All values in the table were calculated with SevenNet-l3i5 using SevenNet 0.13.0. They cover the minimum optical phonon frequency, lattice parameter c and lattice parameter b of 14 crystals of space group C222 that contain oxygen.

| crystal | min. optical phonon at Γ (cm⁻¹) | c (Å) | b (Å) |
|---|---|---|---|
| Si2CO6 | -133 | 5.2712 | 8.162 |
| Ge2CO6 | -146 | 5.5168 | 8.566 |
| TiC2O6 | -86 | 5.3249 | 8.983 |
| Sn2CO6 | -154 | 6.1244 | 9.060 |
| SnC2O6 | -183 | 5.6069 | 9.132 |
| Ti3NbO8 | 89 | 5.4978 | 9.699 |
| Ti2GeO6 | -32 | 6.2075 | 9.789 |
| Ti3WO8 | 73 | 5.4986 | 9.854 |
| Ge2SnO6 | -113 | 6.1700 | 9.883 |
| NbSi2O6 | 32 | 6.1752 | 10.019 |
| ZrTi2MoO8 | -113 | 5.5502 | 10.182 |
| ZrHfGe2O8 | 76 | 5.4816 | 10.248 |
| ZrHfRu2O8 | 41 | 5.5625 | 10.418 |
| Zr3HfO8 | 106 | 5.7213 | 10.771 |

Of all entries, the minimum optical phonon frequency is highest for Zr3HfO8, at 106 cm⁻¹, and lowest for SnC2O6, at -183 cm⁻¹. Crystals with a higher minimum optical phonon frequency tend to have a larger lattice parameter b as well. The trend does not hold for Ti3NbO8 compared with ZrTi2MoO8. With a minimum optical phonon frequency of 89 cm⁻¹ against -113 cm⁻¹, Ti3NbO8 still has the smaller lattice parameter b, 9.699 Å against 10.182 Å. Likewise, Si2CO6 has a higher minimum optical phonon frequency than SnC2O6 (-133 cm⁻¹ vs. -183 cm⁻¹) but the smaller lattice parameter b of the two (8.162 Å vs. 9.132 Å). Within one group, the minimum optical phonon frequency falls with each heavier member of the series Si2CO6 -133 cm⁻¹, Ge2CO6 -146 cm⁻¹, Sn2CO6 -154 cm⁻¹. Of the entries, 5 contain carbon. Their mean minimum optical phonon frequency is -140 cm⁻¹, compared with 18 cm⁻¹ for the remainder. Phonon table: negative frequencies are imaginary and show that the structure is not stable in this form. Some of the crystals exist only on paper. The calculations do not settle which can be made.